This table holds minimum direct gap and surface energy of 12 films that contain zinc, all worked out by calculation in Quantum ESPRESSO with PBEsol.

| crystal | crystal structure | film | minimum direct gap (eV) | surface energy (J/m²) |
|---|---|---|---|---|
| MgZn3Hg2O6(100) | C2 | 10.1 Å | 0.74 | 0.585 |
| ZnGeO3(11-20) | R3c | 10.1 Å | 1.16 | 1.209 |
| Zn5TeSeS3(010) | Imm2 | 7.9 Å | 1.50 | 0.408 |
| Li2ZnGeO4(010) | C2/m | 4.4 Å | 1.69 | 1.408 |
| ZnTe(110) | zinc blende | 10.7 Å | 1.71 | 0.344 |
| Zn5TeSe2S2(11-20) | R3m | 7.9 Å | 1.95 | 0.319 |
| MgZn3Cd2S6(10-10) | P31m | 17.6 Å | 2.06 | 0.384 |
| Ba2ZnO3(001) | C2/c | 18.7 Å | 2.49 | 0.783 |
| Zn3Cd2Te2S3(11-20) | R3m | 4.1 Å | 2.49 | 0.206 |
| Zn3SeS2(11-20) | P3m1 | 3.9 Å | 2.70 | 0.381 |
| ZnBe3Se2S2(11-20) | R3m | 7.2 Å | 2.83 | 0.435 |
| TiZnO3(0001) | R-3 | 9.2 Å | 3.26 | 0.622 |

The minimum direct gap ranges from 0.74 eV for MgZn3Hg2O6(100) to 3.26 eV for TiZnO3(0001). There is no clear relation between the minimum direct gap and the surface energy in this table. For Li2ZnGeO4(010) and ZnTe(110) the minimum direct gap is nearly equal, 1.69 eV against 1.71 eV, whilst the surface energy is 1.408 J/m² against 0.344 J/m².